**Defect formation energy, outward shift of the neighbours and maximum shift of a host atom of germanium vacancies in crystals that contain germanium**

Using GPAW 26.7.0 with PBEsol, the defect formation energy, outward shift of the neighbours and maximum shift of a host atom were calculated for 15 germanium vacancies in crystals that contain germanium, and the results are collected in the table below.

| crystal | crystal structure | defect | defect formation energy (eV) | mean outward shift of neighbours (Å) | max. shift of a host atom (Å) |
|---|---|---|---|---|---|
| GeC | – | Ge vacancy, sheet, cell of 31 atoms | 9.8 | -0.058 | 0.058 |
| Ba5Ge3 | P4/ncc | Ge vacancy (next to 1 Ge), cell of 31 atoms | 0.3 | -0.075 | 0.273 |
| Si2GeO6 | C2 | Ge vacancy, cell of 35 atoms | 12.8 | -0.168 | 0.314 |
| Si4Ge3Sn | P3m1 | Ge vacancy (next to 4 Si), cell of 31 atoms | 3.0 | -0.182 | 0.381 |
| Ge7Sn | P3m1 | Ge vacancy (site 4 of 7), cell of 31 atoms | 2.2 | -0.311 | 0.398 |
| SiGe | P3m1 | Ge vacancy (site 4 of 4), cell of 31 atoms | 3.2 | -0.197 | 0.460 |
| Si11Ge5 | Pm | Ge vacancy (site 4 of 5), cell of 31 atoms | 3.2 | -0.218 | 0.462 |
| Si3Ge | Pmma | Ge vacancy, cell of 31 atoms | 3.4 | -0.250 | 0.465 |
| SiGe3Sn2N8 | Pm | Ge vacancy (site 3 of 3), cell of 27 atoms | 9.2 | 0.003 | 0.521 |
| Si7Ge3 | Imm2 | Ge vacancy (site 1 of 2), cell of 29 atoms | 3.4 | -0.391 | 0.523 |
| SiGe2Sn | Pm | Ge vacancy (site 6 of 6), cell of 23 atoms | 1.5 | -0.347 | 0.556 |
| Si3Ge4Sn | Pmm2 | Ge vacancy (next to 2 Si and 2 Sn), cell of 31 atoms | 1.9 | -0.373 | 0.556 |
| Pt2Ge | P-62m | Ge vacancy (site 1 of 2), cell of 26 atoms | 2.7 | -0.095 | 0.566 |
| Si7Ge3Sn2 | P3m1 | Ge vacancy (site 1 of 3), cell of 35 atoms | 2.8 | -0.367 | 0.714 |
| GeO2 | P4_12_12 | Ge vacancy, cell of 23 atoms | 6.5 | -0.412 | 0.748 |

Knowing the outward shift of the neighbours of a crystal here does not say much about its defect formation energy. Looking at the defect formation energy, the two ends of the range are the Ge vacancy in Si2GeO6 with 12.8 eV and the Ge vacancy in Ba5Ge3 with 0.3 eV. The energies of the defects are for the neutral case, where atoms are exchanged with the pure elements.